Calculated band gap and effective electron mass of crystals of space group Pm

For 16 crystals of space group Pm, the table gives the band gap and effective electron mass as calculated with LDA in CP2K. Before these calculations, the structures were relaxed with PBEsol.

```
crystal       band gap (eV)  electron mass (mₑ)
Al6GaInN8             2.567                 0.3
Ga3AlN4               2.404                 0.2
Si3GeSn2N8            2.144                 0.4
YAlGa2N4              1.641                 0.2
Si7SnC8               1.612                 0.3
Zn2AlGa2InO8          1.424                 0.2
Mg7ZnCd2Te10          1.416                 0.1
Al2Ga2AsP3            1.224                 0.4
Al3InAs4              1.051                 0.1
Sc2In3B3N8            0.979                 0.3
MgZn7Cd2Te10          0.944                 0.1
Ge3Sn3N8              0.929                 0.2
Zn6Te3Se2S            0.829                 0.1
MgZn4Hg3S8            0.538                 0.1
Cu4Bi3SbS8            0.350                 0.5
AlGa2AsN4             0.319                 0.4
```

No tendency connects the band gap with the effective electron mass among these crystals. Taking the 3 crystals that contain sulfur as a group, their mean band gap is 0.572 eV, against 1.435 eV for all others.